## Band gaps for a set of crystals with the rock-salt structure

Below are 9 crystals with the rock-salt structure with their band gaps. The values come from B3LYP calculations run in VASP. The structures were relaxed with a different method, PBE, before these calculations. The mean atomic mass is taken from the formula of each crystal. It is not a result of the calculations.

```
crystal  mean atomic mass (u)  band gap (eV)
PbS                       120            1.5
AgBr                       94            2.4
MgTe                       76            1.5
CdS                        72            1.5
AgCl                       72            2.8
MgSe                       52            3.0
YN                         51            1.6
MgS                        28            4.2
MgO                        20            6.7
```

Where the mean atomic mass is higher, the band gap is mostly smaller. Not every crystal fits. AgBr has the higher mean atomic mass (94 u, against 72 u for CdS) but the larger band gap (2.4 eV, against 1.5 eV). AgCl and YN form a further exception. For AgCl the mean atomic mass is 72 u and for YN it is 51 u, so AgCl has the higher mean atomic mass. Even so, the band gap of AgCl, 2.8 eV, is larger than that of YN, 1.6 eV.